# Density of states near the Fermi level and lattice parameter a of crystals of the Cu3Au type that contain germanium

The table that follows gathers 8 crystals of the Cu3Au type that contain germanium together with their density of states near the Fermi level and lattice parameter a. The values are not measured but calculated, with PBEsol as implemented in GPAW 26.7.0.

| crystal | DOS within 0.2 eV of the Fermi level (states/eV per atom) | a (Å) |
|---|---|---|
| Cu3Ge | 0.310 | 3.668 |
| LaGe3 | 0.584 | 4.378 |
| Ni3Ge | 0.590 | 3.528 |
| Fe3Ge | 0.750 | 3.597 |
| Ta3Ge | 0.890 | 4.069 |
| Nb3Ge | 0.894 | 4.051 |
| V3Ge | 1.193 | 3.755 |
| Ru3Ge | 1.736 | 3.790 |

The lattice parameter a gives little indication of the density of states near the Fermi level here. The two do not appear to be related in any clear way. No crystal in the table exceeds Ru3Ge in density of states near the Fermi level (1.736 states/eV per atom), and none falls below Cu3Ge (0.310 states/eV per atom).